Calculations with rSCAN in VASP gave the band gaps of 12 crystals of space group R3, which are listed in the table. Before these calculations, all structures were relaxed with PBEsol. Unlike the other columns, the mean atomic mass came directly from the formula of each crystal.

```
crystal	mean atomic mass (u)	band gap (eV)
Co4Si3Ge	49.1	0.00
LaRuBi2O6	75.4	0.00
NbCr2AlSe6	69.8	0.00
ScRuBi2O6	66.0	0.00
AlFeBi2Se6	97.5	0.16
AlFeBi2S6	69.3	0.36
AlFeBi2O6	59.7	1.70
AlIn3O6	46.7	2.40
V2InTlO6	51.7	2.48
ScGa2InO6	39.5	3.46
Al2GaInO6	33.5	3.78
Sc4Al3GaO12	26.1	4.95
```

Along AlFeBi2O6 1.70 eV, AlFeBi2S6 0.36 eV, AlFeBi2Se6 0.16 eV, one element moved down its group while the others stayed the same, and each step lowered the band gap. In most pairs of crystals, the one with the larger band gap had the lower mean atomic mass. AlFeBi2S6 and Co4Si3Ge did not fit this. The band gap of AlFeBi2S6 was larger (0.36 eV against 0.00 eV), but its mean atomic mass, 69.3 u, was higher than the 49.1 u of Co4Si3Ge. Another exception was found for AlFeBi2Se6, which had a larger band gap than ScRuBi2O6 (0.16 eV and 0.00 eV) but a mean atomic mass that was higher (97.5 u and 66.0 u). The 3 crystals that contain gallium averaged 4.06 eV in band gap, while all other crystals averaged 0.79 eV.

Some of the crystals listed here exist only on paper. The calculations did not establish whether each of them can be made.